Calculated density and maximum zone-centre phonon frequency without LO shift of crystals that contain hafnium

The density and maximum zone-centre phonon frequency without LO shift reported here for 16 crystals that contain hafnium are calculated values. I obtained them with PET-OMat-S, as implemented in UPET, and list them in the table.

| crystal | structure | density (g/cm³) | max. phonon at Γ, no LO shift (cm⁻¹) |
|---|---|---|---|
| ZrHfPb2S6 | Pmm2 | 5.56 | 379.50 |
| HfTi7N8 | P2/m | 6.56 | 611.50 |
| MgHfCu2O4 | P-6m2 | 6.63 | 520.84 |
| Zr3HfSi4 | Pm | 6.67 | 384.05 |
| KEuHfMoO6 | F-43m | 6.93 | 727.72 |
| BaHfSb2 | I4/mmm | 7.19 | 157.08 |
| ZrHf3O8 | C222 | 7.33 | 784.97 |
| Hf2NbAlO8 | I-4 | 7.77 | 781.44 |
| ZrHfNi2Sn2 | R3m | 9.05 | 224.05 |
| ZrHfN | Cmmm | 9.92 | 502.45 |
| HfVMo2 | P2/m | 10.63 | 256.98 |
| Hf3Nb3C2N4 | Cm | 10.70 | 626.61 |
| HfV2WN2 | P4mm | 11.46 | 624.85 |
| HfZnPd6 | P4/mmm | 11.75 | 197.84 |
| Hf2CoPt3Si4 | P-4m2 | 12.06 | 544.46 |
| HfPb | CsCl type | 13.36 | 104.59 |

In this table I find no clear relation between the maximum zone-centre phonon frequency without LO shift and the density. I find the highest density for HfPb (13.36 g/cm³) and the lowest density for ZrHfPb2S6 (5.56 g/cm³). Of the crystals in the table, 4 contain oxygen. Their density averages 7.17 g/cm³, against 9.58 g/cm³ for all others.